Below are 13 crystals of space group R-3m. The density of states near the Fermi level, Fermi velocity and volume per atom in the table come from PBEsol calculations run in GPAW.

| crystal | DOS within 0.2 eV of the Fermi level (states/eV per atom) | mean Fermi velocity (×10⁵ m/s) | volume per atom (Å³) |
|---|---|---|---|
| TaWC2 | 0.4 | 7.523 | 10.6 |
| NiPd | 1.6 | 2.955 | 12.7 |
| Cd2NF | 0.2 | 2.326 | 14.1 |
| RuW | 0.9 | 5.616 | 14.6 |
| ReW3 | 0.7 | 6.528 | 15.4 |
| ZrTaGe2 | 0.5 | 4.499 | 18.6 |
| HfTa | 1.4 | 5.011 | 19.7 |
| LaPt2Si | 0.4 | 6.222 | 19.9 |
| MgZrAs2 | 0.2 | 6.264 | 20.3 |
| Cd2TeS | 0.3 | 5.430 | 23.1 |
| YZn | 1.2 | 3.429 | 24.0 |
| In2SbCl | 0.5 | 5.126 | 28.1 |
| Sr2N | 0.3 | 4.640 | 28.7 |

Of all entries, Sr2N has the largest volume per atom (28.7 Å³), while the volume per atom of TaWC2 is smallest (10.6 Å³). In this table the volume per atom and the density of states near the Fermi level show no clear relation. The 3 crystals that contain tungsten have a mean volume per atom of 13.5 Å³, against 20.9 Å³ for the rest.